## Computed change in volume per atom and distance to the site's neighbours across point defects in crystals that contain carbon

This table holds calculated change in volume per atom and distance to the site's neighbours for 11 point defects in crystals that contain carbon. The method was PET-OMAD-S+D3(BJ), and the program was UPET.

| crystal | crystal structure | defect | change in volume (%) | mean distance to neighbours (Å) |
|---|---|---|---|---|
| GeC | P3m1 | B-doped, cell of 30 atoms | -2.95 | 1.73 |
| Si7Ge6C | R3 | B-doped, cell of 28 atoms | -2.83 | 2.07 |
| GeSiC2 | P-6m2 | N-doped, cell of 36 atoms | -1.69 | 1.80 |
| SiSnC2 | P3m1 | 12.5% B | -1.58 | 1.84 |
| SiC | P6_3mc | 25% N, −1.5% biaxial strain in the (0001) plane | -1.04 | 1.88 |
| Si5SnC6 | R3 | N-doped, cell of 24 atoms | -0.53 | 1.97 |
| Mg2C | antifluorite | Ag-doped, cell of 24 atoms | 0.77 | 2.44 |
| Ta2NbVC2 | P3m1 | 25% Ti | 0.95 | 2.10 |
| Ti4GeC3 | P-43m | Sb-doped, cell of 32 atoms | 1.51 | 2.53 |
| Si7Ge2C3 | Cm | Bi-doped, cell of 36 atoms | 1.78 | 2.58 |
| TiSiC2 | P6_3mc | 25% Sb | 5.20 | 2.09 |

Top of the range in distance to the site's neighbours: Bi-doped Si7Ge2C3, 2.58 Å. Bottom: B-doped GeC, 1.73 Å. In most cases, where the change in volume per atom is larger, the distance to the site's neighbours is larger. Compare SiSnC2 with 12.5% B and B-doped Si7Ge6C. SiSnC2 with 12.5% B has the larger change in volume per atom, -1.58 % against -2.83 %. Its distance to the site's neighbours, 1.84 Å, is still smaller than the 2.07 Å of B-doped Si7Ge6C.